### Computed defect formation energy, gap between filled and empty levels, outward shift of the neighbours and maximum shift of a host atom across point defects in crystals that contain zinc

For this table we calculated the defect formation energy, gap between filled and empty levels, outward shift of the neighbours and maximum shift of a host atom of 6 point defects in crystals that contain zinc, using r2SCAN as implemented in the unnamed plane-wave code.

```
crystal	crystal structure	defect	defect formation energy (eV)	gap between filled and empty levels (eV)	mean outward shift of neighbours (Å)	max. shift of a host atom (Å)
ZnN6	C2	Zn vacancy, cell of 27 atoms	4.993	0.4	0.2	0.814
MgZnO2	P3m1	O vacancy (next to 1 Mg and 3 Zn), cell of 31 atoms	4.779	2.0	-0.1	0.151
Zn2TeSe	P-4m2	Zn-on-Te antisite, cell of 32 atoms	3.059	1.3	-0.2	0.644
InGaZnO4	Imma	In-on-Ga antisite, cell of 28 atoms	0.884	2.3	0.1	0.165
Zn3Hg2Se5	R3m	Zn-on-Hg antisite (site 2 of 2), cell of 30 atoms	-1.333	0.4	-0.2	0.258
Mg2ZnHgO4	Amm2	Zn-on-Hg antisite, cell of 32 atoms	-2.905	1.3	-0.2	0.246
```

The mean gap between filled and empty levels is 1.9 eV for the 3 crystals that contain oxygen and 0.7 eV for all the others. On the whole, gap between filled and empty levels and maximum shift of a host atom move in opposite directions here: a larger gap between filled and empty levels usually comes with a smaller maximum shift of a host atom. An example that goes the other way: the gap between filled and empty levels of the Zn-on-Te antisite in Zn2TeSe (1.3 eV) is larger than that of the Zn-on-Hg antisite in Zn3Hg2Se5 (0.4 eV), and still the Zn-on-Te antisite in Zn2TeSe has a larger maximum shift of a host atom, 0.644 Å compared with 0.258 Å.

We treat the defects as neutral and take the pure elements as the source and sink for added or removed atoms.